# Results for single layers: mean nearest-neighbour distance and energy above the bulk

Using UPET at the PET-OMAD-S+D3(BJ) level, the mean nearest-neighbour distance and energy above the bulk were computed for 9 single layers, and the table below reports them.

| crystal | mean nearest-neighbour distance (Å) | energy above the bulk (J/m²) |
|---|---|---|
| ZnCl2 | 2.2635 | 0.256 |
| CdCl2 | 2.6194 | 0.275 |
| Zn2NCl | 2.0281 | 0.467 |
| In8Se5S3 | 2.5616 | 0.484 |
| ZrMoTeO8 | 1.8283 | 0.499 |
| GeSnBi4Se8 | 2.7966 | 0.655 |
| ZrPtSe2S2 | 2.4632 | 0.754 |
| WS2 | 2.3931 | 0.910 |
| WMoTeSe3 | 2.5423 | 0.915 |

Of the crystals in the table, WMoTeSe3 has the highest energy above the bulk, at 0.915 J/m², and ZnCl2 the lowest energy above the bulk, at 0.256 J/m². In this table, mean nearest-neighbour distance and energy above the bulk show no clear relation to each other.